This table brings together 17 crystals of three elements and their density and volume per atom. The numbers come from PBEsol calculations run in SIESTA 5.4.2.

| crystal | structure | density (g/cm³) | volume per atom (Å³) |
|---|---|---|---|
| NbSF2 | P4/mmm | 3.5 | 19.333 |
| K2PdF4 | I4/mmm | 3.7 | 16.817 |
| Mg2Zn3O5 | R3m | 4.5 | 11.857 |
| AlCuO2 | P6_3/mmc | 5.1 | 9.969 |
| Zn3AsP | Cmme | 5.2 | 19.296 |
| Li2InNi | F-43m | 5.4 | 14.538 |
| NbAlO4 | P2_1/c | 5.4 | 9.437 |
| MnZn5Te6 | P3m1 | 5.5 | 29.124 |
| BaTiO3 | Amm2 | 6.1 | 12.775 |
| Sn4Te3Se | R-3m | 6.4 | 30.408 |
| TiAlNi2 | Heusler | 6.4 | 12.439 |
| Al4Ni5Cu3 | P3m1 | 7.1 | 11.534 |
| Ti2CuRu | P4/mmm | 7.7 | 14.090 |
| BaRu2As2 | I4/mmm | 7.8 | 20.919 |
| Al7GaAu4 | R3m | 7.9 | 18.320 |
| LaPd2Ge3 | P6/mmm | 8.4 | 18.770 |
| Ni2AuSn | F-43m | 12.2 | 14.739 |

Of all the crystals in the table, Ni2AuSn has the highest density at 12.2 g/cm³, while NbSF2 has the lowest density at 3.5 g/cm³. In this table, the density and the volume per atom show no clear relation to each other. To find the density, divide the mean atomic mass by the volume per atom. Using u for mass and Å³ for volume, a factor of 1.6605 converts the result to g/cm³. AlCuO2 and Zn3AsP are almost twins in density (5.1 g/cm³ and 5.2 g/cm³) but not in volume per atom, where they reach 9.969 Å³ and 19.296 Å³. On average, the density is 7.8 g/cm³ for the 4 crystals that contain nickel and 5.9 g/cm³ for the rest.